Calculations with vdW-DF-cx in SIESTA provided the Young's modulus, density, elastic constant C11 and elastic constant C44 for the 15 crystals that contain oxygen in the following table.

```
crystal           structure  Young's modulus (GPa)  density (g/cm³)  C11 (GPa)  C44 (GPa)
Ba3PbO                Pm-3m                  68.38             6.55         77       28.9
Ba2CuO2F               R-3m                  35.43             5.01         78       14.8
Pb4Bi2O              I4/mmm                  31.25            10.19         88        2.1
Sr3PbO                Pm-3m                  92.76             5.98         96       41.8
Ca3PbO                Pm-3m                 116.33             5.11        116       54.8
ZnO             zinc blende                 118.26             5.60        198       66.9
CuScO2                 R-3m                 124.01             4.59        214       18.0
TiPbSO2              P4/mmm                 177.16             6.95        285       38.3
LaAuO3     cubic perovskite                 105.54             9.01        308       15.3
BaSrNb2O6             Fm-3m                 248.26             6.27        366       77.8
ZrO2               P4_2/nmc                 221.04             6.08        372       42.8
BaCaNb2O6             Fm-3m                 235.06             5.75        374       68.0
SnO2               fluorite                 158.89             7.32        466       15.4
ZrO2               fluorite                 293.27             6.22        547       69.2
TiO2               fluorite                 226.88             4.80        622       27.6
```

For Young's modulus, the extremes are ZrO2 (fluorite) with 293.27 GPa and Pb4Bi2O with 31.25 GPa. On the whole, the elastic constant C11 follows the Young's modulus, with a higher Young's modulus usually accompanied by a higher elastic constant C11. One case against the tendency: BaSrNb2O6, with a higher Young's modulus than SnO2 (248.26 GPa against 158.89 GPa), has an elastic constant C11 of 366 GPa, which is lower than the 466 GPa of SnO2. A calculated result does not mean that a crystal can be made. Some entries here exist only on paper.